**A table of density, lattice parameter a and maximum atomic spin moment for crystals of space group R3 that contain oxygen**

The values in the table are the density, lattice parameter a and maximum atomic spin moment of 12 crystals of space group R3 that contain oxygen, each calculated with PBE in GPAW 26.7.0.

```
crystal	density (g/cm³)	a (Å)	max. spin moment of an atom (μB)
ZrTiMn2O6	4.9	5.299	4.32
Mn2FeSnO6	5.7	5.259	4.29
FeCuSn2O6	6.3	5.375	3.86
SrMnFeBiO6	6.9	5.561	3.81
CrFe3O6	5.2	5.026	3.66
TiFe3O6	5.0	5.062	3.60
ScFe2RuO6	5.4	5.122	3.60
V3CrO6	5.0	4.996	2.37
VAl2BiO6	6.4	5.222	1.81
HfNi2SnO6	7.4	5.322	1.61
TiAl3O6	4.0	4.925	0.78
CdCuGe2O6	6.3	5.117	0.61
```

The lattice parameter a ranged from 4.925 Å for TiAl3O6 to 5.561 Å for SrMnFeBiO6. Where the lattice parameter a was larger, the density was usually higher too. One exception was ZrTiMn2O6 compared with CdCuGe2O6. Its lattice parameter a was larger, at 5.299 Å versus 5.117 Å, but its density, at 4.9 g/cm³, was lower than the 6.3 g/cm³ of CdCuGe2O6. Although the lattice parameter a of ZrTiMn2O6 (5.299 Å) was close to that of HfNi2SnO6 (5.322 Å), their densities differed markedly, at 4.9 g/cm³ and 7.4 g/cm³.